Calculated effective electron mass, volume per atom, formation energy and minimum direct gap for crystals that contain molybdenum

We ran r2SCAN calculations in the unnamed code for 16 crystals that contain molybdenum. The table shows the resulting effective electron mass, volume per atom, formation energy and minimum direct gap.

| crystal | structure | electron mass (mₑ) | volume per atom (Å³) | formation energy (eV/atom) | minimum direct gap (eV) |
|---|---|---|---|---|---|
| Na2MoO4 | spinel | 4.83 | 13.3 | -2.239 | 4.9 |
| Nb2MoO8 | Cmm2 | 1.53 | 14.0 | -2.566 | 2.1 |
| CsAgMoS4 | F-43m | 1.46 | 43.9 | -0.637 | 2.1 |
| MgMoO4 | I4_1/a | 1.38 | 10.9 | -2.423 | 2.8 |
| K2TiMoO6 | Amm2 | 1.26 | 12.8 | -2.505 | 1.9 |
| CsScMo2O8 | P-3m1 | 1.16 | 19.9 | -2.599 | 4.1 |
| CsCuMoS4 | F-43m | 1.09 | 37.6 | -0.724 | 1.7 |
| ZnMoO4 | I4_1/a | 1.07 | 11.2 | -1.902 | 2.3 |
| Ba3MoO6 | C2/m | 0.88 | 16.9 | -2.785 | 2.8 |
| W3MoSe12 | P4 | 0.84 | 30.0 | -0.183 | 0.7 |
| Ga2MoO6 | P4_2/mnm | 0.69 | 10.3 | -2.011 | 1.0 |
| ZrMoH2O6 | R-3 | 0.68 | 9.1 | -1.912 | 2.2 |
| ZnMoN2 | P6_3/mmc | 0.53 | 9.8 | -0.415 | 1.7 |
| MoTeO6 | Cmmm | 0.40 | 14.6 | -1.428 | 1.4 |
| MoTe3O12 | P4/mmm | 0.37 | 13.3 | -1.081 | 0.8 |
| W3MoO12 | P4 | 0.28 | 13.5 | -2.241 | 1.1 |

The minimum direct gap spans from 0.7 eV for W3MoSe12 to 4.9 eV for Na2MoO4. Compare the minimum direct gap and effective electron mass columns. Mostly, where the minimum direct gap is larger, the effective electron mass is larger too. The trend is not strict. For ZrMoH2O6 the minimum direct gap is 2.2 eV, for CsCuMoS4 it is 1.7 eV. So ZrMoH2O6 has the larger minimum direct gap. But the effective electron mass of ZrMoH2O6 (0.68 mₑ) is smaller than that of CsCuMoS4 (1.09 mₑ).